# The density, Fermi velocity, volume per atom and density of states near the Fermi level of crystals that contain molybdenum

For 7 crystals that contain molybdenum we compute the density, Fermi velocity, volume per atom and density of states near the Fermi level with r2SCAN+SOC, using the unnamed code, and collect the results in the table below.

| crystal | density (g/cm³) | mean Fermi velocity (×10⁵ m/s) | volume per atom (Å³) | DOS within 0.2 eV of the Fermi level (states/eV per atom) |
|---|---|---|---|---|
| MoSiC2 (R3m) | 5.30 | 3.1 | 11.61 | 0.35 |
| TiMoC (P3m1) | 6.87 | 2.0 | 12.55 | 0.45 |
| PtIrWMo (Pmmm) | 18.50 | 5.0 | 14.97 | 0.54 |
| NbMo (Cmmm) | 9.41 | 7.8 | 16.66 | 0.60 |
| VMoC2 (R3m) | 5.90 | 3.5 | 12.02 | 0.67 |
| PtMo (Pmma) | 16.00 | 3.8 | 15.10 | 0.67 |
| Pt3Mo (I4/mmm) | 18.67 | 4.1 | 15.14 | 0.76 |

A larger volume per atom tends to go with a higher density in this table. One exception concerns NbMo and PtIrWMo: NbMo has the larger volume per atom, 16.66 Å³ compared with 14.97 Å³, but its density, 9.41 g/cm³, is lower than the 18.50 g/cm³ of PtIrWMo. Density follows directly from two quantities: the mean atomic mass and the volume per atom. Dividing the first, in u, by the second, in Å³, and multiplying by 1.6605 yields g/cm³.